**Table of formation energy, volume per atom and density for crystals that contain aluminium**

This table gives formation energy, volume per atom and density for 9 crystals that contain aluminium. The values are not measured. They were calculated with PBE, using Quantum ESPRESSO 7.5.

| crystal | structure | formation energy (eV/atom) | volume per atom (Å³) | density (g/cm³) |
|---|---|---|---|---|
| TaAlCoNi | P4mm | −0.40 | 13.028 | 10.374 |
| Ti2Al3 | R-3m | −0.11 | 16.968 | 3.458 |
| AlGaIn2O4 | P-31m | −1.75 | 12.670 | 6.395 |
| AlMo2 | fluorite | 0.85 | 17.633 | 6.871 |
| AlNi4Si | P-6m2 | −0.48 | 11.333 | 7.078 |
| AlCuTe2 | I-42d | −0.33 | 28.140 | 5.100 |
| AlAuPt10P2 | Pmmm | −0.39 | 15.632 | 16.971 |
| Al3In3PN5 | P3m1 | −0.39 | 14.459 | 5.038 |
| AlInCdO4 | Imma | −1.89 | 12.508 | 6.035 |

The volume per atom and the formation energy tend to rise together: a larger volume per atom usually goes with a higher formation energy. Compare AlGaIn2O4 and AlNi4Si. AlGaIn2O4 has the larger volume per atom, 12.670 Å³ against 11.333 Å³. Its formation energy, however, is lower: −1.75 eV/atom against −0.48 eV/atom. The largest volume per atom in the table belongs to AlCuTe2 (28.140 Å³), and the smallest to AlNi4Si (11.333 Å³).